The table lists band gap, volume per atom and density for 16 crystals of space group C2, all calculated with LDA in GPAW.

```
crystal,band gap (eV),volume per atom (Å³),density (g/cm³)
Al3Hg5,0.000,20.82,10.8
Nb4AsP3,0.000,15.64,7.2
LaYTaNbO8,3.759,12.38,7.0
V2CdHgO7,1.972,13.58,5.9
In2Ag2Se3S,0.000,25.37,5.8
Al2In4B2Sb3As5,0.000,23.93,5.5
ZrTiSi3Ge,0.000,15.15,5.4
ScInSi2O7,3.728,11.48,4.3
Al2Ga4As3P3,1.296,21.17,4.3
HfSi2O6,5.083,14.67,4.2
MgBe3Ge4P8,0.797,18.07,3.4
Si2GeO6,4.660,12.46,3.3
Mg3BeGe4P8,0.935,20.36,3.2
ZrSi2O6,5.208,14.73,3.0
TiSi2O6,4.481,13.73,2.7
Mg5Al3,0.000,19.23,2.2
```

A tendency is clear: where the volume per atom is larger, the band gap is mostly smaller. Compare Al2Ga4As3P3 with ZrTiSi3Ge: Al2Ga4As3P3 has the larger volume per atom, 21.17 Å³ against 15.15 Å³, and still its band gap (1.296 eV) is larger than that of ZrTiSi3Ge (0.000 eV). V2CdHgO7 and TiSi2O6 have nearly the same volume per atom, 13.58 Å³ and 13.73 Å³, yet clearly different values of band gap: 1.972 eV and 4.481 eV. For the 7 crystals that contain oxygen, the mean band gap comes to 4.127 eV. The other crystals give a mean of 0.336 eV.

Not all of these crystals are known to exist outside calculations. Results of this kind do not show which ones can be made.